## Calculated maximum atomic spin moment and defect formation energy for point defects in crystals that contain iron

Collected here are 8 point defects in crystals that contain iron together with their maximum atomic spin moment and defect formation energy, as calculated in VASP 6.6.1 with PBE.

\begin{tabular}{lrrrr}
\hline
crystal & crystal structure & defect & max. spin moment of an atom (μB) & defect formation energy (eV) \\
\hline
BiFeO3 & R3c & Fe vacancy, cell of 29 atoms & 3.8 & 2.929 \\
Fe4Co & I4/m & O interstitial, cell of 26 atoms & 2.6 & 0.048 \\
HfFe2 & cubic Laves & Hf vacancy, cell of 23 atoms & 2.0 & 2.361 \\
LiTiFeO4 & Imm2 & O interstitial, cell of 29 atoms & 3.7 & 2.046 \\
CdFeO2 & R-3m & Cd-on-Fe antisite, cell of 28 atoms & 3.7 & -0.427 \\
FeCoNiPt & P4/mmm & Pt-on-Fe antisite, cell of 32 atoms & 2.9 & 0.384 \\
Fe7Co & Im-3m & Fe vacancy (next to 2 Co and 6 Fe), cell of 31 atoms & 2.5 & 2.334 \\
ScFeO3 & R3c & Sc vacancy, cell of 39 atoms & 3.7 & 9.106 \\
\hline
\end{tabular}

In this table, the defect formation energy and the maximum atomic spin moment show no clear relation to each other. The highest defect formation energy belongs to the Sc vacancy in ScFeO3 (9.106 eV) and the lowest to the Cd-on-Fe antisite in CdFeO2 (−0.427 eV). Each defect is neutral, and its energy assumes that atoms are exchanged with the pure elements.